Listed are 10 crystals that contain silicon. For each, Poisson's ratio and band gap were calculated with LDA, using SIESTA 5.4.2.

```
crystal     structure  Poisson's ratio  band gap (eV)
CoSi            P2_13            0.275           0.00
TiWSi2          P-6m2            0.295           0.00
Zn2Si    antifluorite            0.381           0.00
Si6SnPb           R3m            0.265           0.00
Si6GeSn           R3m            0.236           0.19
Si7Sn           I-42m            0.234           0.35
Si7Ge           I-42m            0.225           0.38
SiSn      zinc blende            0.242           0.51
MgSiN2           P3m1            0.277           1.76
SnSiO4          F-43m            0.422           2.78
```

- The highest Poisson's ratio in the table is that of SnSiO4 (0.422), the lowest that of Si7Ge (0.225).
- There is no evident relation between Poisson's ratio and band gap among these crystals.
- Similar Poisson's ratio does not imply similar band gap: CoSi has 0.275 and 0.00 eV, MgSiN2 has 0.277 and 1.76 eV.